### Calculated band gaps for crystals that contain gallium

In this exercise we look at 9 crystals that contain gallium. Their band gaps were calculated with PBEsol, using GPAW 26.7.0, and are listed in the table. Before these calculations, the structures had been relaxed with another method, PBE. Mean atomic masses come straight from the formula, not from the calculations.

| crystal | structure | mean atomic mass (u) | band gap (eV) |
|---|---|---|---|
| Al2GaBN4 | Fmm2 | 23.8 | 2.74 |
| Sc2Ga2SiO8 | C2/m | 29.6 | 2.96 |
| Ga2B3As2N3 | Cm | 36.4 | 0.41 |
| Al3Ga2InP6 | Cm | 43.4 | 1.44 |
| Ga6AsP5 | Pmm2 | 54.0 | 1.24 |
| MnGaNi2 | Heusler | 60.5 | 0.00 |
| Ga2FeSe4 | I-42m | 73.0 | 0.00 |
| GaCuTeS | Pm | 73.2 | 0.00 |
| GaInSbAs | Pmm2 | 95.3 | 0.00 |

On the whole, the band gap is smaller where the mean atomic mass is higher. The tendency does not hold for Sc2Ga2SiO8 and Al2GaBN4: Sc2Ga2SiO8 has the higher mean atomic mass, 29.6 u against 23.8 u, but a larger band gap, 2.96 eV against 2.74 eV.